This table gives calculated minimum direct gap, ionisation energy and electron affinity for 6 films with (001) faces. All values come from LDA calculations that we run in VASP. Before these calculations, we relax the crystal structures with HSE06.

| crystal | crystal structure | film | minimum direct gap (eV) | ionisation energy (eV) | electron affinity (eV) |
|---|---|---|---|---|---|
| Ca2PN3(001) | Cmce | 5.6 Å | 2.17 | 4.4 | 2.25 |
| Sr5TeSe4(001) | I4/m | 12.6 Å | 2.01 | 4.8 | 2.76 |
| RhSbS(001) | P2_13 | 12.0 Å | 0.27 | 5.1 | 4.85 |
| Bi2SO2(001) | Pnnm | 7.6 Å | 1.69 | 5.2 | 3.60 |
| GeN2(001) | Pa-3 | 4.7 Å | 1.71 | 5.5 | 4.23 |
| TlCl(001) | rock salt | 19.0 Å | 2.62 | 5.8 | 3.15 |

Most crystals follow one pattern here: the larger the electron affinity, the smaller the minimum direct gap. The trend breaks for GeN2(001) and Bi2SO2(001). Although the electron affinity of GeN2(001) is larger (4.23 eV, compared with 3.60 eV for Bi2SO2(001)), the minimum direct gap of GeN2(001) is larger (1.71 eV, compared with 1.69 eV). TlCl(001) has the largest minimum direct gap in the table (2.62 eV), and RhSbS(001) has the smallest minimum direct gap (0.27 eV).